## Lithium-doped crystals: change in volume per atom, substitution energy and distance to the site's neighbours

Values of change in volume per atom, substitution energy and distance to the site's neighbours are given for 12 lithium-doped crystals. All were obtained from SevenNet-l3i5 calculations performed with SevenNet.

| crystal | crystal structure | defect | change in volume (%) | substitution energy (eV) | mean distance to neighbours (Å) |
|---|---|---|---|---|---|
| Zn2CdSeS2 | P3m1 | Li-doped, cell of 24 atoms | -2.3 | -0.7 | 2.44 |
| CaCu2O3 | Pmmn | Li-doped, cell of 24 atoms | -1.3 | -2.1 | 2.07 |
| NaMgBO3 | C2/c | Li-doped, cell of 36 atoms | -0.9 | 0.0 | 2.45 |
| Ag4Br3Cl | Pm-3m | Li-doped, cell of 32 atoms | -0.6 | -2.5 | 2.82 |
| Mg | hcp | Li-doped, cell of 36 atoms | -0.5 | -0.1 | 3.17 |
| Al4CuW | Cmme | Li-doped, cell of 36 atoms | 0.3 | 0.5 | 2.67 |
| Co | hcp | Li-doped, cell of 36 atoms | 0.4 | -0.1 | 2.52 |
| ZnCd3SeS3 | Pm | Li-doped, cell of 32 atoms | 0.4 | -0.2 | 2.50 |
| Ta2Cd2O7 | Fd-3m | Li-doped, cell of 44 atoms | 0.6 | -0.1 | 2.12 |
| AlNi | R-3m | Li-doped, cell of 32 atoms | 0.7 | 0.8 | 2.64 |
| Al8Cu3Ru | C222 | Li-doped, cell of 36 atoms | 0.8 | 0.6 | 2.62 |
| Si3N4 | P6_3/m | Li-doped, cell of 42 atoms | 1.6 | 6.8 | 1.95 |

The substitution energy and the change in volume per atom tend to increase together across the table. Li-doped NaMgBO3 and Li-doped ZnCd3SeS3 are one exception. Li-doped NaMgBO3 has the higher substitution energy of the two, 0.0 eV compared with -0.2 eV, while its change in volume per atom, -0.9 %, is smaller than that of Li-doped ZnCd3SeS3, 0.4 %. The change in volume per atom ranges from -2.3 % for Li-doped Zn2CdSeS2 to 1.6 % for Li-doped Si3N4. The defects considered are neutral. Their energies are given with respect to exchange of atoms with the pure elements.